The table below lists 9 crystals of space group R3 with their maximum zone-centre phonon frequency without LO shift, birefringence, elastic constant C33 and Poisson's ratio. All of these values come from PBEsol calculations run in VASP.

```
crystal    max. phonon at Γ, no LO shift (cm⁻¹)  birefringence, extraordinary less ordinary index  C33 (GPa)  Poisson's ratio
Mg2HfTiO6                                684.99                                             −0.21        240           0.2831
Mg2SiGeO6                                729.44                                             −0.08        318           0.2535
Lu2GaInO6                                610.81                                             −0.07        219           0.3224
ScAl3O6                                  709.62                                             −0.04        355           0.2683
LuAl3O6                                  730.83                                             −0.03        313           0.2726
ZnCdGe2O6                                673.00                                             −0.03        202           0.3513
SiBPN4                                  1366.35                                             −0.01        358           0.3194
Li2TaPO6                                 931.50                                              0.04        355           0.2057
ZnCdSi2O6                                767.45                                              0.08        161           0.3069
```

Roughly speaking, the crystals that have the higher maximum zone-centre phonon frequency without LO shift are also the ones with the higher birefringence, though there are exceptions. Mg2SiGeO6 and ZnCdGe2O6 go against the trend. Mg2SiGeO6 has the higher maximum zone-centre phonon frequency without LO shift of the two (729.44 cm⁻¹ versus 673.00 cm⁻¹), but its birefringence of -0.08 is lower than the -0.03 we get for ZnCdGe2O6.